## Table of density of states near the Fermi level, distance to the site's neighbours and change in volume per atom for point defects in crystals that contain titanium

Calculations with PBEsol in VASP 6.6.1 were carried out for 16 point defects in crystals that contain titanium, and the resulting density of states near the Fermi level, distance to the site's neighbours and change in volume per atom are collected below.

```
crystal,crystal structure,defect,DOS within 0.4 eV of the Fermi level (states/eV per atom),mean distance to neighbours (Å),change in volume (%)
Ti3Nb3Al2C4,P3m1,25% N,0.302,2.168,-1.404
TiN,rock salt,6.25% Sc,0.386,2.147,1.028
TiTaAl2,Pmmm,"Hf-doped, cell of 32 atoms",0.665,2.870,0.765
Ti3NbSi8,Amm2,3.12% As,0.364,2.615,0.560
Ti2Al3Co,P4mm,16.7% Zn,0.736,2.835,-0.644
TiFe,CsCl type,25% Co,0.617,2.527,0.589
TiCrP,P-62m,"Cu-doped, cell of 27 atoms",0.575,2.624,0.537
TiMn2,P6_3/mmc,8.33% Hf,1.290,2.815,0.894
Ti3NiS6,R-3,8.33% Pt,0.495,2.420,0.910
TiSi2,Cmcm,12.5% Ga,0.278,2.752,1.473
Ti3MoSi3Ge,Pmm2,"16.7% Ga, −2.4% biaxial strain in the (001) plane",0.642,2.752,1.002
Ti3CN2,P-3m1,"Hf-doped, cell of 24 atoms",0.361,2.186,2.142
TiNbPb2O6,P4/mmm,16.7% N,0.001,2.068,2.817
Ti3Sb,Pm-3n,25% Ga,1.485,2.800,-1.779
Ti3Al8Mo,Imm2,12.5% Ga,0.554,2.797,-0.592
TiTa3Mo4,Cmm2,25% Hf,1.055,3.061,4.171
```

The highest density of states near the Fermi level in the table is found for Ti3Sb with 25% Ga (1.485 states/eV per atom), the lowest for TiNbPb2O6 with 16.7% N (0.001 states/eV per atom). A general tendency is seen: as the distance to the site's neighbours becomes larger, the density of states near the Fermi level mostly becomes higher too. One departure from this is found for TiSi2 with 12.5% Ga compared with Ti3NiS6 with 8.33% Pt. The distance to the site's neighbours is larger for TiSi2 with 12.5% Ga (2.752 Å against 2.420 Å), but the density of states near the Fermi level is lower (0.278 states/eV per atom against 0.495 states/eV per atom). Likewise, the tendency is not followed by Hf-doped TiTaAl2 and Ti3Sb with 25% Ga. A larger distance to the site's neighbours is found for Hf-doped TiTaAl2 than for Ti3Sb with 25% Ga (2.870 Å and 2.800 Å, respectively), while the density of states near the Fermi level of Hf-doped TiTaAl2, at 0.665 states/eV per atom, is lower than that of Ti3Sb with 25% Ga, at 1.485 states/eV per atom. A similar distance to the site's neighbours does not imply a similar density of states near the Fermi level: TiMn2 with 8.33% Hf and Ti3Al8Mo with 12.5% Ga, with 2.815 Å and 2.797 Å, have a density of states near the Fermi level of 1.290 states/eV per atom and 0.554 states/eV per atom, respectively.